I ran PET-MAD-S 1.6 calculations in UPET for 11 crystals that contain silicon. The table gives their formation energy and volume per atom.

```
crystal	structure	formation energy (eV/atom)	volume per atom (Å³)
Ba2SiGeF12	C2/m	-3.630	13.5
Si2GeSnC2	Imm2	0.228	14.9
Ti8Si5Ge3	P2/m	-0.514	15.0
ZrRuSi	P-62m	-1.006	15.8
LaTiSi2	Pmn2_1	-0.656	19.5
Si3Ge2Sn	P3m1	0.084	23.2
CdSiAs2	I-42d	-0.199	24.0
Si3GeSn2	P3m1	0.122	25.3
Li6WSiS8	P-42m	-1.122	26.6
Si4Ge4SnPb3	P1	0.189	26.6
BaHfSiCl	R3m	-0.880	26.6
```

Knowing the volume per atom of a crystal here tells you little about its formation energy.